For 7 crystals of space group P4mm, mean nearest-neighbour distance, formation energy and density were calculated with PBEsol, using the unnamed code. The results are collected below.

| crystal | mean nearest-neighbour distance (Å) | formation energy (eV/atom) | density (g/cm³) |
|---|---|---|---|
| NdCu2BiSe2O2 | 2.383 | -1.301 | 8.3 |
| CeCu2BiSe2O2 | 2.397 | -1.286 | 8.3 |
| AlCoCuRu | 2.475 | -0.074 | 8.6 |
| BaTiS3 | 2.533 | -1.725 | 4.3 |
| BaTiSe3 | 2.652 | -1.463 | 5.6 |
| BaTiO3 | 2.084 | -3.225 | 6.1 |
| LaCu2BiSe2O2 | 2.397 | -1.357 | 8.0 |

Density and formation energy mostly change together, with higher densities going along with higher formation energies. BaTiO3 and BaTiS3 go against this. BaTiO3 has the higher density (6.1 g/cm³ against 4.3 g/cm³), yet its formation energy, -3.225 eV/atom, is lower than that of BaTiS3, -1.725 eV/atom. In BaTiO3 -3.225 eV/atom, BaTiS3 -1.725 eV/atom, BaTiSe3 -1.463 eV/atom, each step down the group raises the formation energy.